Each row gives the calculated formation energy, density of states near the Fermi level and net spin moment per atom of one of 8 crystals of space group Immm (PBEsol, Quantum ESPRESSO 7.5).

```
crystal   formation energy (eV/atom)  DOS within 0.2 eV of the Fermi level (states/eV per atom)  net moment per atom (μB)
Zr2VN3                         -1.63                                                        0.5                      0.20
Mn3C4                           0.57                                                        0.7                      0.42
Zr4CrN5                        -1.65                                                        0.3                      0.25
Mn3B4                          -0.45                                                        0.6                      0.67
Mn3P4                          -0.04                                                        0.6                      0.56
Ti4CrN5                        -1.68                                                        0.4                      0.21
Ni6Pd                           0.03                                                        1.6                      0.62
Sr3Ni2O5                       -2.08                                                        0.5                      0.07
```

The density of states near the Fermi level mostly rises with the formation energy: a higher formation energy tends to come with a higher density of states near the Fermi level. Zr4CrN5 goes against this: its formation energy is higher than that of Sr3Ni2O5 (-1.65 eV/atom against -2.08 eV/atom), yet its density of states near the Fermi level is lower (0.3 states/eV per atom against 0.5 states/eV per atom).

Of all entries, Mn3C4 has the highest formation energy, at 0.57 eV/atom, while Sr3Ni2O5 has the lowest, at -2.08 eV/atom. The 3 crystals that contain manganese have a mean formation energy of 0.03 eV/atom, the others one of -1.40 eV/atom.